The following table contains calculated values of the work function and mean nearest-neighbour distance for 7 films with (100) faces that contain palladium. The calculations were performed in VASP with PBE.

```
crystal        crystal structure    film  work function (eV)  mean nearest-neighbour distance (Å)
CaPd2As2(100)             I4/mmm   8.7 Å               4.143                                2.603
Pd4S(100)                P-42_1c   5.2 Å               5.068                                2.293
CoPdAs(100)                 Pnma  13.0 Å               4.826                                2.385
AuPd(100)                 P4/nmm   7.2 Å               4.975                                2.745
PdPtSi(100)                I-4m2  10.2 Å               5.034                                2.442
Mg4ZnPd(100)                C2/m  20.1 Å               3.207                                2.767
PdBi2(100)                I4/mmm   8.4 Å               4.210                                2.891
```

As a rule, though not without exceptions, the crystals with the larger work function are those with the smaller mean nearest-neighbour distance. The tendency is not followed by AuPd(100) and CaPd2As2(100). Here AuPd(100) has the larger work function, 4.975 eV compared with 4.143 eV, while its mean nearest-neighbour distance of 2.745 Å is larger than the value of 2.603 Å for CaPd2As2(100). Of the crystals in the table, Pd4S(100) has the largest work function, at 5.068 eV, and Mg4ZnPd(100) has the smallest, at 3.207 eV.